For 15 point defects in crystals that contain silicon we compute the distance to the site's neighbours, density of states near the Fermi level and change in volume per atom with PBEsol, using GPAW 26.7.0, and collect the results in the table below.

| crystal | crystal structure | defect | mean distance to neighbours (Å) | DOS within 0.4 eV of the Fermi level (states/eV per atom) | change in volume (%) |
|---|---|---|---|---|---|
| Si4GeSn2C5 | P3m1 | 25% Bi | 2.247 | 0.056 | 16.9 |
| Si8GeC7 | Pm | 7.14% As | 2.328 | 0.118 | 3.7 |
| Si2GeC | Cmm2 | 25% As | 2.368 | 0.146 | −0.5 |
| Si3C | Pmn2_1 | N-doped, cell of 32 atoms | 1.943 | 0.167 | −0.3 |
| Si3Ge7C6 | Cm | 16.7% P | 2.418 | 0.168 | 7.4 |
| Si7C | R3m | Al-doped, cell of 32 atoms | 2.444 | 0.181 | 4.4 |
| Pt2MoSi3 | Pmc2_1 | 12.5% Pd | 2.454 | 0.222 | −0.2 |
| Si3Ge2C | P3m1 | 25% P | 2.283 | 0.267 | −3.8 |
| Pt2SiGe | Pmc2_1 | 12.5% Sb, +1% biaxial strain in the (001) plane | 2.801 | 0.290 | 1.6 |
| ZrSi | Pnma | 6.25% Al, −1.6% biaxial strain in the (001) plane | 2.716 | 0.311 | 0.5 |
| HfTiSi2 | P2_1/m | 25% W | 2.627 | 0.429 | −2.8 |
| HfTaSi | Fmmm | 25% Nb | 3.071 | 0.526 | 0.2 |
| Ti2SiGe | Cmmm | 25% Nb | 2.813 | 0.597 | 2.3 |
| Ti5Si3 | P6_3/mcm | 16.7% Ge | 2.718 | 0.697 | 0.7 |
| LaCeFe2Si2 | P4mm | Sr-doped, cell of 24 atoms | 3.188 | 1.375 | 0.8 |

Sr-doped LaCeFe2Si2 shows the largest distance to the site's neighbours in the table (3.188 Å), while N-doped Si3C shows the smallest (1.943 Å). As a rule, though not without exception, the crystals with the larger distance to the site's neighbours also show the higher density of states near the Fermi level.

Si3Ge7C6 with 16.7% P and Si3Ge2C with 25% P depart from the trend. With a distance to the site's neighbours of 2.418 Å, Si3Ge7C6 with 16.7% P exceeds Si3Ge2C with 25% P (2.283 Å), yet the density of states near the Fermi level of Si3Ge7C6 with 16.7% P, 0.168 states/eV per atom, is lower than that of Si3Ge2C with 25% P, 0.267 states/eV per atom. A comparison of Si8GeC7 with 7.14% As with N-doped Si3C gives one more exception. The distance to the site's neighbours is larger for Si8GeC7 with 7.14% As (2.328 Å) than for N-doped Si3C (1.943 Å), but the density of states near the Fermi level is lower for Si8GeC7 with 7.14% As (0.118 states/eV per atom) than for N-doped Si3C (0.167 states/eV per atom). The mean distance to the site's neighbours is 2.290 Å among the 7 crystals that contain carbon and 2.799 Å among the others.